Using GPAW with r2SCAN, I obtained the change in volume per atom, distance to the site's neighbours and substitution energy of 8 point defects in crystals that contain yttrium, listed in the table below.

| crystal | crystal structure | defect | change in volume (%) | mean distance to neighbours (Å) | substitution energy (eV) |
|---|---|---|---|---|---|
| YSi2 | P6/mmm | Hf-doped, cell of 36 atoms | −1.45 | 3.01 | 1.51 |
| YPtBi | half-Heusler | Sb-doped, cell of 24 atoms | −0.67 | 2.84 | −0.55 |
| YAl2 | cubic Laves | Si-doped, cell of 24 atoms | −1.05 | 2.78 | 0.04 |
| YAl2Ge2 | P-3m1 | Si-doped, cell of 30 atoms | −0.29 | 2.50 | 0.12 |
| YGa5Co | P4/mmm | Ni-doped, cell of 28 atoms | 0.37 | 2.47 | −0.19 |
| LaY3Se4 | Pm-3m | Lu-doped, cell of 32 atoms | −1.77 | 2.79 | 0.40 |
| Y2NiPdBi2 | R3m | Co-doped, cell of 24 atoms | −0.11 | 2.79 | 1.07 |
| YBiO4 | I4_1/amd | Pb-doped, cell of 24 atoms | 0.24 | 2.38 | 7.86 |

- The substitution energies show no clear dependence on the distances to the site's neighbours in this table.
- Pb-doped YBiO4 has the highest substitution energy in the table, at 7.86 eV, while the lowest substitution energy, −0.55 eV, belongs to Sb-doped YPtBi.
- The 3 crystals that contain bismuth have a mean substitution energy of 2.79 eV, compared with 0.38 eV for the others.